Here we list minimum direct gaps for 14 crystals that contain titanium. The calculations used PW91 and were run in FLEUR. Structure relaxation was done with PBE prior to the calculations listed here. The mean atomic mass is given by the formula of each crystal. It is not a result of the calculations.

| crystal | minimum direct gap (eV) | mean atomic mass (u) |
|---|---|---|
| Sr2TiPbO6 (P4/mmm) | 0.77 | 52.6 |
| Sr2HfTiO6 (P4/mmm) | 2.07 | 49.8 |
| Sr2HfTiO6 (Fm-3m) | 2.50 | 49.8 |
| CaZrTiPbO6 (F-43m) | 2.50 | 48.2 |
| BaTiO3 (P4mm) | 2.37 | 46.6 |
| BaTiO3 (Amm2) | 2.90 | 46.6 |
| BaSrTi2O6 (P4/mmm) | 1.98 | 41.7 |
| SrTiO3 (cubic perovskite) | 2.18 | 36.7 |
| SrCaZrTiO6 (F-43m) | 2.44 | 36.3 |
| ZrTi3O8 (C222) | 2.24 | 30.2 |
| TiO2 (rutile) | 1.83 | 26.6 |
| TiO2 (Pbcn) | 2.63 | 26.6 |
| TiO2 (C2/m) | 2.91 | 26.6 |
| MgTiO3 (I4/mcm) | 2.27 | 24.0 |

The largest minimum direct gap belongs to TiO2 (C2/m) (2.91 eV). The smallest minimum direct gap belongs to Sr2TiPbO6 (0.77 eV). Knowing the mean atomic mass of a crystal here does not help predict its minimum direct gap. The 6 crystals that contain strontium have a mean minimum direct gap of 1.99 eV. The others have a mean of 2.46 eV.

Some of these crystals exist only on paper. The calculations do not show which ones can be made.